**Data set: elastic constant C33 and Debye temperature of crystals that contain carbon**

Included here are 9 crystals that contain carbon, each with its elastic constant C33 and Debye temperature. The calculations were carried out in UPET at the PET-OMAD-S level.

<table>
<tr><th>crystal</th><th>structure</th><th>C33 (GPa)</th><th>elastic Debye temperature (K)</th></tr>
<tr><td>ZrHf2C3</td><td>P-3m1</td><td>394.6</td><td>537.7</td></tr>
<tr><td>HfMoAsC</td><td>P3m1</td><td>372.8</td><td>423.9</td></tr>
<tr><td>SiGe2C</td><td>P-4m2</td><td>187.5</td><td>485.8</td></tr>
<tr><td>SrHfB4C4</td><td>P4/m</td><td>218.6</td><td>703.4</td></tr>
<tr><td>Ta3W2C5</td><td>I4/mmm</td><td>597.2</td><td>473.4</td></tr>
<tr><td>SrZrB4C4</td><td>P4/m</td><td>206.3</td><td>811.4</td></tr>
<tr><td>Zr5C2N3</td><td>R-3m</td><td>386.9</td><td>650.9</td></tr>
<tr><td>Ga4C3</td><td>R-3m</td><td>231.7</td><td>549.0</td></tr>
<tr><td>ZrSi3Ge3C</td><td>P3m1</td><td>159.0</td><td>374.8</td></tr>
</table>

Of the crystals listed, ZrSi3Ge3C has the lowest elastic constant C33 (159.0 GPa) and Ta3W2C5 the highest (597.2 GPa). There is no discernible trend connecting Debye temperature with elastic constant C33 in this set.